### A table of crystals that contain aluminium with their formation energy, volume per atom and density

For 9 crystals that contain aluminium, the table gives the formation energy, volume per atom and density. These are calculated values, obtained with rVV10 in the unnamed plane-wave code.

<table>
<tr><th>crystal</th><th>formation energy (eV/atom)</th><th>volume per atom (Å³)</th><th>density (g/cm³)</th></tr>
<tr><td>AlBN2 (Pmma)</td><td>-0.89</td><td>12.1</td><td>2.26</td></tr>
<tr><td>AlB5PN5 (P3m1)</td><td>-0.52</td><td>10.2</td><td>2.46</td></tr>
<tr><td>AlBPN (P3m1)</td><td>-0.08</td><td>12.7</td><td>2.70</td></tr>
<tr><td>AlGa2BP4 (Pmm2)</td><td>0.13</td><td>22.6</td><td>2.76</td></tr>
<tr><td>AlB2SbN2 (Cm)</td><td>-0.16</td><td>16.2</td><td>3.38</td></tr>
<tr><td>Al5GaAs3I3 (Cm)</td><td>-0.31</td><td>29.2</td><td>3.84</td></tr>
<tr><td>AlB5Sb6 (P-62m)</td><td>0.82</td><td>25.5</td><td>4.40</td></tr>
<tr><td>Al4B2Sb3N3 (P3m1)</td><td>-0.04</td><td>16.8</td><td>4.42</td></tr>
<tr><td>AlGa2Ag3Se3S3 (Cm)</td><td>-0.28</td><td>23.5</td><td>4.86</td></tr>
</table>

As a rule of thumb, a larger volume per atom goes with a higher density in this table, with some exceptions. Al5GaAs3I3 and Al4B2Sb3N3 go against this. Although Al5GaAs3I3 has the larger volume per atom of the two (29.2 Å³ and 16.8 Å³), its density of 3.84 g/cm³ is lower than the 4.42 g/cm³ of Al4B2Sb3N3. To obtain the density, divide the mean atomic mass by the volume per atom. If the mass is in u and the volume in Å³, the factor 1.6605 converts the result to g/cm³. The 5 crystals that contain nitrogen have a mean volume per atom of 13.6 Å³, the others one of 25.2 Å³.